## On the maximum zone-centre phonon frequency without LO shift, estimated Vickers hardness, entropy at 298 K and Poisson's ratio of crystals that contain arsenic

For 11 crystals that contain arsenic, the maximum zone-centre phonon frequency without LO shift, estimated Vickers hardness, entropy at 298 K and Poisson's ratio were computed with UPET using PET-OMAD-S. The values are collected in the table below.

```
crystal   structure  max. phonon at Γ, no LO shift (cm⁻¹)  estimated Vickers hardness (GPa)  entropy at 298 K (J/(K·mol of atoms))  Poisson's ratio
Al4AsP3       P-43m                                419.84                              6.12                                  23.22           0.2798
AlIn4As5      I-4m2                                336.87                              3.92                                  38.10           0.2961
AlB2As3       I-4m2                                657.06                              9.37                                  20.99           0.2528
Ga3SbAs2      I-4m2                                245.05                              5.12                                  35.48           0.2525
GaIn3As4      P-43m                                224.91                              4.07                                  38.22           0.2917
AlIn3As4      I-42m                                330.15                              3.99                                  37.03           0.2970
Ga3AlAs4      P-4m2                                367.98                              5.56                                  32.44           0.2598
AlAs       P4_2/mnm                                369.92                              2.55                                  28.86           0.3750
Ga4SbAs3       P3m1                                250.19                              4.97                                  35.55           0.2630
GaIn2As3      I-4m2                                235.37                              4.19                                  37.85           0.2878
Al3InAs4        R3m                                367.49                              4.79                                  30.91           0.2857
```

The Poisson's ratio ranges from 0.2525 for Ga3SbAs2 to 0.3750 for AlAs. A higher Poisson's ratio generally goes along with a lower estimated Vickers hardness in this table. The tendency is not without exceptions. Thus Al4AsP3 has a higher Poisson's ratio than Ga3SbAs2 (0.2798 against 0.2525), yet its estimated Vickers hardness is higher: 6.12 GPa compared with 5.12 GPa. The crystals AlB2As3 and Ga3SbAs2 have nearly the same Poisson's ratio (0.2528 and 0.2525), yet they differ clearly in estimated Vickers hardness, with 9.37 GPa and 5.12 GPa.